### The net spin moments per atom of crystals of four elements

This table brings together 13 crystals of four elements and reports their net spin moments per atom, which we compute with PBEsol in SIESTA 5.4.2. Before these calculations, the crystal structures had been relaxed with PBE. The mean atomic mass does not come from the calculations but follows directly from the formula.

| crystal | mean atomic mass (u) | net moment per atom (μB) |
|---|---|---|
| MnFeCoNi (Pmmm) | 57.10 | 1.926 |
| Co3Ni2CuRh2 (Fmm2) | 70.44 | 1.041 |
| Ba2ZrMnO6 (P4/mmm) | 51.68 | 0.305 |
| Mg2VMnO6 (P4/mmm) | 25.05 | 0.268 |
| NaMnFeO4 (Imma) | 28.25 | 0.266 |
| Ca2FeMoBi4 (P-4m2) | 133.48 | 0.252 |
| Sr2RuSnO6 (I4/m) | 49.10 | 0.200 |
| Cs2MnCoI6 (P-3m1) | 114.11 | 0.200 |
| Ta2MoSiO8 (P-4m2) | 51.16 | 0.190 |
| CoAgSnSb (Pmn2_1) | 101.82 | 0.144 |
| TiVP4O14 (P1) | 22.33 | 0.050 |
| YFeNi4Se8 (F-43m) | 72.24 | 0.036 |
| Ti2NbPbO6 (P4/mmm) | 49.18 | 0.000 |

We find no clear connection between the net spin moment per atom and the mean atomic mass among these crystals. A mean net spin moment per atom of 1.001 μB characterizes the 3 crystals that contain nickel, while the remaining crystals average 0.188 μB. Of all entries, MnFeCoNi shows the largest net spin moment per atom (1.926 μB), while Ti2NbPbO6 shows the smallest (0.000 μB).